### Films with (110) faces and their ionisation energy, minimum direct gap and surface energy

The table below gives the ionisation energy, minimum direct gap and surface energy of 20 films with (110) faces. All values come from r2SCAN calculations carried out in GPAW.

| crystal | crystal structure | film | ionisation energy (eV) | minimum direct gap (eV) | surface energy (J/m²) |
|---|---|---|---|---|---|
| AlN(110) | zinc blende | 7.8 Å | 5.613 | 3.33 | 2.52 |
| TiCoBi(110) | half-Heusler | 10.5 Å | 4.290 | 0.35 | 1.57 |
| Ba2YTaO6(110) | Fm-3m | 11.9 Å | 5.372 | 2.81 | 1.49 |
| TiRuTe(110) | half-Heusler | 8.6 Å | 4.090 | 0.40 | 1.38 |
| SrS(110) | rock salt | 12.7 Å | 4.279 | 2.68 | 0.92 |
| CdO(110) | zinc blende | 9.0 Å | 5.779 | 0.72 | 0.90 |
| AlAs(110) | zinc blende | 16.1 Å | 5.613 | 1.95 | 0.86 |
| SrSe(110) | rock salt | 13.2 Å | 4.304 | 2.43 | 0.81 |
| InAs(110) | zinc blende | 12.9 Å | 5.100 | 0.87 | 0.58 |
| ZnS(110) | zinc blende | 11.6 Å | 6.318 | 2.92 | 0.55 |
| CuInS2(110) | I-42d | 7.8 Å | 5.206 | 0.95 | 0.52 |
| CaC2(110) | I4/mmm | 10.8 Å | 5.168 | 2.14 | 0.45 |
| Cd3SeS2(110) | Cmc2_1 | 6.3 Å | 6.250 | 2.32 | 0.41 |
| LiCl(110) | rock salt | 19.7 Å | 7.037 | 5.93 | 0.40 |
| CaBrCl(110) | P2/m | 10.6 Å | 7.152 | 5.15 | 0.32 |
| NaBr(110) | rock salt | 8.4 Å | 6.317 | 4.46 | 0.32 |
| ZnTe(110) | zinc blende | 8.6 Å | 5.456 | 2.34 | 0.32 |
| HgSe(110) | zinc blende | 8.7 Å | 5.553 | 0.87 | 0.18 |
| Cs2SnCl6(110) | Fm-3m | 14.6 Å | 7.488 | 3.18 | 0.12 |
| RbKIBr(110) | P4/mmm | 10.4 Å | 5.995 | 4.76 | 0.11 |

The table shows a general tendency for the minimum direct gap to rise as the ionisation energy rises. CdO(110) and SrS(110) depart from the trend. With an ionisation energy of 5.779 eV, CdO(110) exceeds SrS(110) (4.279 eV), yet the minimum direct gap of CdO(110), 0.72 eV, is smaller than that of SrS(110), 2.68 eV.

The tendency fails again for HgSe(110) and SrSe(110). HgSe(110) has the higher ionisation energy, 5.553 eV against 4.304 eV, while its minimum direct gap of 0.87 eV remains smaller than the 2.43 eV we find for SrSe(110). Consider TiCoBi(110) and SrS(110). Their ionisation energy nearly coincides at 4.290 eV and 4.279 eV, while the minimum direct gap takes the distinct values 0.35 eV and 2.68 eV. For the minimum direct gap, LiCl(110) marks the upper end of the table at 5.93 eV, and TiCoBi(110) marks the lower end at 0.35 eV. A mean minimum direct gap of 4.79 eV characterizes the 3 crystals that contain bromine, compared with 2.13 eV for the others.